Below you'll find 11 crystals that contain hafnium with their volume per atom and formation energy. These are calculated values. The method was PBEsol, run in VASP 6.6.1.

| crystal | volume per atom (Å³) | formation energy (eV/atom) |
|---|---|---|
| Hf2NbMoC4 (Cmm2) | 11.740 | -0.1357 |
| Hf3Cr2Al3 (P6_3/mcm) | 16.352 | -0.1951 |
| HfVSe4 (Pc) | 21.468 | -0.8310 |
| Hf2WCN2 (P3m1) | 11.203 | -0.9980 |
| HfCdCu2O4 (I4mm) | 11.876 | -1.2622 |
| Zr3HfC2N2 (Pmm2) | 12.174 | -1.5138 |
| Hf2Ti2NbN5 (I4mm) | 10.464 | -1.8063 |
| Zr4Hf2CN5 (P3m1) | 11.812 | -1.8277 |
| Hf3Si2Ge2SnO16 (C2) | 9.956 | -2.7352 |
| CaHfAl2O6 (Pmma) | 9.792 | -3.2308 |
| Hf2TiO6 (P-3m1) | 10.083 | -3.3694 |

The highest formation energy belongs to Hf2NbMoC4, with -0.1357 eV/atom. The lowest belongs to Hf2TiO6, with -3.3694 eV/atom. Crystals with a larger volume per atom mostly have a higher formation energy as well. It is a tendency, not a strict rule. Against this, Zr3HfC2N2 has a larger volume per atom than Hf2NbMoC4 (12.174 Å³ against 11.740 Å³). Its formation energy, -1.5138 eV/atom, is lower than that of Hf2NbMoC4, -0.1357 eV/atom. Zr4Hf2CN5 and Hf2WCN2 also go against the tendency. With 11.812 Å³ against 11.203 Å³, Zr4Hf2CN5 has the larger volume per atom. Its formation energy of -1.8277 eV/atom is still lower than the -0.9980 eV/atom of Hf2WCN2. Hf2NbMoC4 and Zr4Hf2CN5 have nearly the same volume per atom, 11.740 Å³ and 11.812 Å³. Their formation energy differs clearly, -0.1357 eV/atom against -1.8277 eV/atom.